For 13 crystals of space group Imm2, the Debye temperature, volume per atom and density were calculated with PET-OMat-S using UPET 0.3.1, and the results are given in the table.

```
crystal       elastic Debye temperature (K)  volume per atom (Å³)  density (g/cm³)
MgZnCd2Se4                           215.16                 27.53            4.753
ZrMoP2                               469.33                 16.41            6.303
Eu2MnCrSb4                           217.06                 26.31            7.085
Ta5MoC3N3                            517.54                 11.71           12.743
NiPdRuSi6                            281.86                 14.81            5.415
TiAl2Cu                              445.45                 15.13            4.536
TiNbMo2                              321.20                 16.50            8.372
ZrHfS                                321.00                 19.91            8.388
Ga2In3As3P2                          283.82                 25.91            4.938
Si9Sn                                509.80                 21.66            2.849
V3Ir4W                               348.74                 14.27           16.077
Sc2Al2GaN5                           620.01                 12.38            3.803
Co2Ni2PdSi10                         392.60                 13.58            5.074
```

The highest Debye temperature in the table is found for Sc2Al2GaN5 (620.01 K), and the lowest Debye temperature for MgZnCd2Se4 (215.16 K). Across the table, a higher Debye temperature mostly coincides with a smaller volume per atom. Counter to the trend, Si9Sn shows a volume per atom of 21.66 Å³, which is larger than the 14.81 Å³ found for NiPdRuSi6, even though Si9Sn has the higher Debye temperature (509.80 K against 281.86 K). The crystals NiPdRuSi6 and Ga2In3As3P2 have nearly the same Debye temperature (281.86 K and 283.82 K) but clearly different volumes per atom (14.81 Å³ and 25.91 Å³).